The table lists the minimum direct gap and effective electron mass of 19 crystals of three elements, which we calculate with TASK in GPAW. We relax the crystal structures with r2SCAN before these calculations.

\begin{tabular}{lrr}
\hline
crystal & minimum direct gap (eV) & electron mass (mₑ) \\
\hline
ZnHgSe2 (Pmn2\_1) & 1.02 & 0.098 \\
HfRuTe (half-Heusler) & 0.86 & 0.170 \\
Zn3TeS2 (I-4m2) & 2.59 & 0.217 \\
B3AsP2 (P3m1) & 3.12 & 0.289 \\
AgSbO3 (R-3) & 1.44 & 0.301 \\
TaRuAs (half-Heusler) & 1.77 & 0.322 \\
SrAl2As2 (P6\_3/mmc) & 2.11 & 0.322 \\
CsMgSb (P4/nmm) & 2.40 & 0.340 \\
LiMgSb (P6\_3mc) & 3.16 & 0.405 \\
ZrRuTe (half-Heusler) & 1.87 & 0.408 \\
AgPO3 (R-3) & 2.38 & 0.462 \\
KIrS2 (P-3m1) & 2.08 & 0.550 \\
Zr3HfS8 (P-43m) & 1.87 & 0.624 \\
CsLaS2 (R-3m) & 4.13 & 0.726 \\
Zr3HfO8 (P-42m) & 5.44 & 0.913 \\
ZrSiO4 (P2\_1/c) & 3.95 & 1.057 \\
K2SnCl6 (P2\_1/c) & 4.11 & 1.107 \\
ScAgSe2 (I-42d) & 2.73 & 1.266 \\
TiSiO4 (F-43m) & 5.22 & 4.550 \\
\hline
\end{tabular}

In most cases, a larger effective electron mass goes with a larger minimum direct gap. Zr3HfS8 and B3AsP2 go against this tendency: Zr3HfS8 has the larger effective electron mass (0.624 mₑ against 0.289 mₑ), yet its minimum direct gap is smaller, 1.87 eV against 3.12 eV.